The table lists the volume per atom and band gap of 10 crystals that contain sodium, calculated with PBEsol in VASP.

```
crystal     structure  volume per atom (Å³)  band gap (eV)
K2NaAs       P6_3/mmc                 31.86            0.2
Na2MgSn      P6_3/mmc                 27.16            0.0
Na3SbS3           R3c                 22.43            2.4
NaMo6Se8          R-3                 20.25            0.0
Na3CeF6         Fm-3m                 17.44            0.0
Na5In3O4       I4/mmm                 16.86            0.0
CsRbNaScF6     P4/nmm                 16.37            7.1
KNa2BN2        I4/mmm                 15.14            1.9
NaSbO2           C2/c                 15.11            1.2
NaLiMo2O6         R32                 10.91            0.0
```

The values gave no indication of a clear link between the band gap and the volume per atom. The band gaps obtained with PBEsol were likely smaller than those found by measurement, as is usual for this method.